Table of lattice parameter a and elastic constant C33, crystals of space group P-6m2 that contain carbon

This entry records calculated lattice parameter a and elastic constant C33 for 9 crystals of space group P-6m2 that contain carbon. All values were obtained with PBEsol as implemented in the unnamed plane-wave code.

```
crystal,a (Å),C33 (GPa)
LiIn2TlC2,3.5318,55
MgTi4InC2,3.0898,217
Ti4InGeC2,3.0844,287
TaNbRuC,3.0436,493
NbRuMoC,3.0029,495
Nb5C2N3,2.9716,810
W2SiC,2.9696,594
TaMoC2,2.9509,838
AlRuWC,2.9064,483
```

The lattice parameter a and the elastic constant C33 tend to move in opposite directions: where the lattice parameter a is larger, the elastic constant C33 is mostly lower. Nb5C2N3 and AlRuWC run against this tendency. Nb5C2N3 has the larger lattice parameter a of the two (2.9716 Å against 2.9064 Å), yet its elastic constant C33 is higher (810 GPa against 483 GPa).

TaMoC2 shows the highest elastic constant C33, 838 GPa, whereas LiIn2TlC2 shows the lowest, 55 GPa. The 3 crystals that contain indium have a mean elastic constant C33 of 186 GPa, the remaining ones a mean of 619 GPa.